Computed density and lattice parameter a of crystals with the zinc-blende structure that contain tellurium

Here are density and lattice parameter a for 7 crystals with the zinc-blende structure that contain tellurium. The calculations used SevenNet-0 and were carried out in SevenNet. The mean atomic mass is not a result of the calculations. It follows from the formula.

```
crystal  density (g/cm³)  mean atomic mass (u)  a (Å)
BeTe               4.985                    68  5.667
ZnTe               5.419                    96  6.184
TiTe               4.487                    88  6.380
MgTe               3.655                    76  6.511
CdTe               5.471                   120  6.630
HgTe               7.362                   164  6.665
TeSe               4.529                   103  6.716
```

The density ranges from 3.655 g/cm³ for MgTe to 7.362 g/cm³ for HgTe. A higher density tends to go with a higher mean atomic mass.

Compare BeTe with TiTe. The density of BeTe, 4.985 g/cm³, is higher than the 4.487 g/cm³ of TiTe. The mean atomic mass of BeTe, 68 u, is lower than the 88 u of TiTe. This goes against the tendency. Density equals mean atomic mass over volume per atom. The atoms of TiTe are heavier than those of BeTe. They also take up more room, at 32.5 Å³ against 22.8 Å³. The volume wins, so TiTe is the less dense crystal. In ZnTe 5.419 g/cm³, CdTe 5.471 g/cm³, HgTe 7.362 g/cm³, one element goes down its group of the periodic table. The density increases steadily along the series.